The mean nearest-neighbour distance and net spin moment per atom in this table rest on calculations with PBE in VASP and cover 8 crystals of space group P6_3/mmc. The calculations do not produce the mean atomic mass. The formula alone determines it.

```
crystal  mean nearest-neighbour distance (Å)  net moment per atom (μB)  mean atomic mass (u)
CsCuCl3                                2.701                      0.20                    61
MnZn3                                  2.678                      0.79                    63
Ni3W2Si                                2.469                      0.00                    95
Fe2Re                                  2.430                      0.69                    99
MnCoGe                                 2.425                      1.03                    62
CaMnN2                                 2.147                      0.74                    31
MnPbO3                                 2.089                      0.60                    62
TiCrN2                                 2.084                      0.51                    32
```

Of all entries, MnCoGe has the largest net spin moment per atom (1.03 μB) and Ni3W2Si the smallest net spin moment per atom (0.00 μB). No clear pattern connects the mean nearest-neighbour distances in this table with the net spin moments per atom. The mean net spin moment per atom is 0.79 μB for the 4 crystals that contain manganese and 0.35 μB for all other entries.